**Crystals of space group P2_1/m: minimum direct gap, density and volume per atom**

Calculated values of minimum direct gap, density and volume per atom are given below for 11 crystals of space group P2_1/m. All calculations used PBEsol and were run in VASP.

```
crystal,minimum direct gap (eV),density (g/cm³),volume per atom (Å³)
PbTiO3,2.975,6.6,15.177
Si2CN4,2.368,3.3,9.012
Ag2SiSnCO7,1.697,5.1,13.254
ZrTiS4,0.416,4.0,18.288
LiClO3,5.085,2.3,13.205
Pb3TeSe2,0.347,8.4,29.989
CuBiO2,1.181,8.0,15.879
Y2O3,2.733,5.6,13.431
GeSnO2,1.877,5.9,15.630
Rb2AgPO4,2.172,4.7,16.337
Si3Ge,0.178,3.2,20.634
```

The volume per atom ranges from 9.012 Å³ for Si2CN4 to 29.989 Å³ for Pb3TeSe2. A larger minimum direct gap tends to go with a smaller volume per atom, although not in every case. This does not hold for every pair. PbTiO3 has the larger minimum direct gap (2.975 eV against 2.368 eV for Si2CN4), yet its volume per atom is larger: 15.177 Å³ against 9.012 Å³. Averaged over the 7 crystals that contain oxygen, the volume per atom is 14.702 Å³. For the others the mean is 19.481 Å³.